# Elastic constant C33 and shear modulus calculated for crystals of space group I4/mmm that contain tungsten

Listed below are 11 crystals of space group I4/mmm that contain tungsten together with their elastic constant C33 and shear modulus. Each value comes from a calculation with PET-OMAD-S in UPET 0.3.1.

| crystal | C33 (GPa) | shear modulus (GPa) |
|---|---|---|
| Ta8W | 223.38 | 30 |
| Al3W2 | 276.24 | 40 |
| TiW2 | 277.60 | 65 |
| Nb2W3 | 339.68 | 82 |
| W2Ge | 365.38 | 83 |
| TaW2 | 358.23 | 95 |
| WMo2 | 436.52 | 103 |
| W4Mo3 | 441.96 | 109 |
| W2Mo | 441.18 | 112 |
| Ti2WN3 | 625.44 | 124 |
| W3Si4 | 439.44 | 154 |

The shear modulus and the elastic constant C33 mostly move in the same direction. A crystal with a higher shear modulus usually also has a higher elastic constant C33. Comparing W3Si4 with W4Mo3 shows an exception. The shear modulus of W3Si4 is higher (154 GPa against 109 GPa), while its elastic constant C33 is lower (439.44 GPa against 441.96 GPa).